The table below listed the lattice parameter c and lattice parameter b of 8 crystals of space group I-4m2, all calculated with PBE in VASP.

| crystal | c (Å) | b (Å) |
|---|---|---|
| VFeO4 | 9.779 | 5.23 |
| NbFeO4 | 10.084 | 5.46 |
| TaFeO4 | 10.090 | 5.48 |
| FeSbO4 | 10.054 | 5.53 |
| BaCoCuAs2 | 12.185 | 5.85 |
| BaFeHgAs2 | 13.302 | 6.06 |
| Li2InFeS4 | 10.518 | 7.38 |
| Li2InFeSe4 | 11.071 | 7.77 |

The largest lattice parameter b in the table belonged to Li2InFeSe4, at 7.77 Å, while VFeO4 had the smallest lattice parameter b, at 5.23 Å. As a rule, though not without exceptions, the crystals with the larger lattice parameter b were also those with the larger lattice parameter c.

One exception was Li2InFeS4. Its lattice parameter b of 7.38 Å was larger than the 5.85 Å of BaCoCuAs2, but its lattice parameter c of 10.518 Å was smaller than the 12.185 Å of BaCoCuAs2. The comparison of Li2InFeSe4 and BaFeHgAs2 gave a further exception. For Li2InFeSe4 the lattice parameter b came out larger, at 7.77 Å against 6.06 Å, and the lattice parameter c came out smaller, at 11.071 Å against 13.302 Å. The values VFeO4 5.23 Å, NbFeO4 5.46 Å, TaFeO4 5.48 Å showed the lattice parameter b rising at each step as one element was taken further down its group. The 4 crystals that contain oxygen had a mean lattice parameter b of 5.43 Å, against 6.76 Å for the rest.